The maximum atomic spin moment and formation energy tabulated here were calculated for 9 crystals that contain iron. The calculations used PBE and were run in VASP. The mean atomic mass listed here requires no calculation beyond averaging the atomic masses in the formula.

| crystal | structure | mean atomic mass (u) | max. spin moment of an atom (μB) | formation energy (eV/atom) |
|---|---|---|---|---|
| VFe6Si4 | R-3m | 45.3 | 1.72 | -0.36 |
| Fe3Cu7Sn3 | P6_3 | 74.5 | 2.45 | 0.13 |
| Fe6Co5Ni | Pmmm | 57.4 | 2.78 | -0.04 |
| Fe5CuRh4 | P4/m | 75.4 | 3.14 | 0.03 |
| Ba2ZrFeO6 | Fm-3m | 51.8 | 1.68 | -2.59 |
| Mn3Fe13 | P4/mmm | 55.7 | 2.33 | 0.05 |
| Zr2Fe3Si | P6_3/mmc | 63.0 | 1.65 | -0.55 |
| Ti2Fe2Pb | P4/mbm | 82.9 | 1.76 | -0.01 |
| Cr2FeSi2P10 | P2_1/c | 35.0 | 1.74 | -0.18 |

As a rule, though not without exceptions, the crystals with a larger maximum atomic spin moment are also those with a higher formation energy. An exception is Fe6Co5Ni compared with Mn3Fe13: although the maximum atomic spin moment of Fe6Co5Ni is larger (2.78 μB against 2.33 μB), its formation energy is lower (-0.04 eV/atom against 0.05 eV/atom). A near match in maximum atomic spin moment, 1.68 μB for Ba2ZrFeO6 and 1.65 μB for Zr2Fe3Si, does not carry over to the formation energy, which is -2.59 eV/atom and -0.55 eV/atom respectively. In terms of formation energy, Fe3Cu7Sn3 (0.13 eV/atom) and Ba2ZrFeO6 (-2.59 eV/atom) mark the two ends of the range.